## Crystals of four elements, calculated effective hole mass, band gap and effective electron mass

Values of effective hole mass, band gap and effective electron mass are given for 9 crystals of four elements. All were obtained from PBE calculations performed with CP2K 2026.2. Before these calculations, the structures had been relaxed with r2SCAN.

<table>
<tr><th>crystal</th><th>hole mass (mₑ)</th><th>band gap (eV)</th><th>electron mass (mₑ)</th></tr>
<tr><td>YHf2TaO8 (I-4)</td><td>1.8</td><td>3.920</td><td>1.9</td></tr>
<tr><td>GaB5Sb2As4 (Cm)</td><td>0.2</td><td>0.381</td><td>0.4</td></tr>
<tr><td>Lu2TaNbO8 (P2)</td><td>1.8</td><td>3.532</td><td>4.1</td></tr>
<tr><td>Ge4SnTe4Se (Cm)</td><td>0.2</td><td>0.458</td><td>0.3</td></tr>
<tr><td>K3NaSe2O6 (P-3)</td><td>2.2</td><td>4.414</td><td>1.4</td></tr>
<tr><td>BaCaTi2O6 (Amm2)</td><td>1.2</td><td>2.035</td><td>0.7</td></tr>
<tr><td>ZrHf2TiO8 (Cm)</td><td>3.0</td><td>2.905</td><td>1.1</td></tr>
<tr><td>La2YAl3O9 (P-3m1)</td><td>0.8</td><td>3.149</td><td>0.5</td></tr>
<tr><td>MgSc2PbO6 (Imm2)</td><td>1.1</td><td>0.677</td><td>0.4</td></tr>
</table>

The table shows a tendency for the band gap to rise with the effective electron mass. Lu2TaNbO8 and K3NaSe2O6 are one exception. Lu2TaNbO8 has the larger effective electron mass of the two, 4.1 mₑ compared with 1.4 mₑ, while its band gap, 3.532 eV, is smaller than that of K3NaSe2O6, 4.414 eV. K3NaSe2O6 has the largest band gap in the table, 4.414 eV. The smallest value, 0.381 eV, belongs to GaB5Sb2As4.